## Calculated values of mean nearest-neighbour distance and density for crystals of three elements

The table collects the calculated mean nearest-neighbour distance and density of 9 crystals of three elements, obtained with TPSS as implemented in VASP 6.6.1.

```
crystal    structure  mean nearest-neighbour distance (Å)  density (g/cm³)
Mg4GePb       P4/mmm                                 2.83             4.33
InAlSb2        P-4m2                                 2.74             4.89
In4SbAs3        P3m1                                 2.69             5.41
In3As2P         Imm2                                 2.61             5.14
HfPt6Si6      P6/mmm                                 2.50            12.48
Ti3NbCo12       Cmmm                                 2.50             8.68
Al5Ni4Cu        P4/m                                 2.49             5.97
GaIn7N8         Pmm2                                 2.12             6.63
Al4CO4        Cmc2_1                                 1.81             2.70
```

The mean nearest-neighbour distance is largest for Mg4GePb (2.83 Å) and smallest for Al4CO4 (1.81 Å). For the crystals considered here, mean nearest-neighbour distance and density vary largely independently of each other. For HfPt6Si6 and Al5Ni4Cu, the mean nearest-neighbour distance is almost identical (2.50 Å against 2.49 Å), whereas the density differs clearly (12.48 g/cm³ against 5.97 g/cm³).